# Films that contain magnesium compared by electron affinity, minimum direct gap and ionisation energy

Calculated values only: electron affinity, minimum direct gap and ionisation energy of 7 films that contain magnesium, obtained with GPAW 26.7.0 at the LDA level. Relaxation of the structures was done separately, with r2SCAN, before the runs listed here.

```
crystal	crystal structure	film	electron affinity (eV)	minimum direct gap (eV)	ionisation energy (eV)
MgC2(001)	I4/mmm	14.1 Å	5.00	2.206	6.99
MgZn2CdS4(010)	Cm	7.8 Å	4.12	2.367	6.49
MgS(001)	rock salt	7.8 Å	3.40	3.030	5.93
MgZn2Te3(11-20)	P3m1	6.5 Å	3.79	1.885	5.59
MgPbTeSe(11-20)	R3m	4.3 Å	3.58	2.079	5.39
Mg5ZnO6(010)	Cmmm	6.3 Å	2.44	3.393	4.76
Mg2Si(111)	antifluorite	3.7 Å	3.09	1.056	3.80
```

At 5.00 eV, the electron affinity of MgC2(001) is the largest in the set, while Mg5ZnO6(010) sits at the bottom with 2.44 eV. Crystals with a higher ionisation energy mostly have a larger electron affinity as well, though not in every case. Compare MgS(001) with MgZn2Te3(11-20). The ionisation energy of MgS(001) is 5.93 eV, that of MgZn2Te3(11-20) 5.59 eV, and yet the electron affinity of MgS(001) (3.40 eV) is smaller than that of MgZn2Te3(11-20) (3.79 eV).